Calculations with PET-OMat-S, run in UPET 0.3.1, gave the Debye temperature, Poisson's ratio and maximum zone-centre phonon frequency without LO shift of 9 crystals of three elements, which are listed in the table.

| crystal | structure | elastic Debye temperature (K) | Poisson's ratio | max. phonon at Γ, no LO shift (cm⁻¹) |
|---|---|---|---|---|
| Fe3Ni2Pd | C2/m | 380.37 | 0.3278 | 278.97 |
| Ag2Ir3Ru5 | Cmmm | 370.77 | 0.2976 | 216.46 |
| VZnNi | Imm2 | 369.64 | 0.3573 | 274.55 |
| Cu4AgRh | Cm | 282.73 | 0.3779 | 231.78 |
| In5As4N | I-4m2 | 246.26 | 0.2899 | 355.95 |
| Ga4CuIr | I422 | 222.35 | 0.3925 | 251.71 |
| NiPtTe2 | P-3m1 | 193.34 | 0.3853 | 186.04 |
| In4CoCu7 | P-3m1 | 188.33 | 0.4247 | 190.16 |
| CuAu3Sn4 | P2/m | 178.80 | 0.3512 | 181.95 |

Of the crystals in the table, In5As4N had the highest maximum zone-centre phonon frequency without LO shift, at 355.95 cm⁻¹, and CuAu3Sn4 the lowest maximum zone-centre phonon frequency without LO shift, at 181.95 cm⁻¹. On the whole, the maximum zone-centre phonon frequency without LO shift was higher where the Debye temperature was higher, although the tendency was not strict. Against this tendency, Ag2Ir3Ru5 had a higher Debye temperature than In5As4N (370.77 K against 246.26 K) but a maximum zone-centre phonon frequency without LO shift that was lower (216.46 cm⁻¹ against 355.95 cm⁻¹). The 4 crystals that contain copper had a mean maximum zone-centre phonon frequency without LO shift of 213.90 cm⁻¹, against 262.39 cm⁻¹ for the remaining crystals.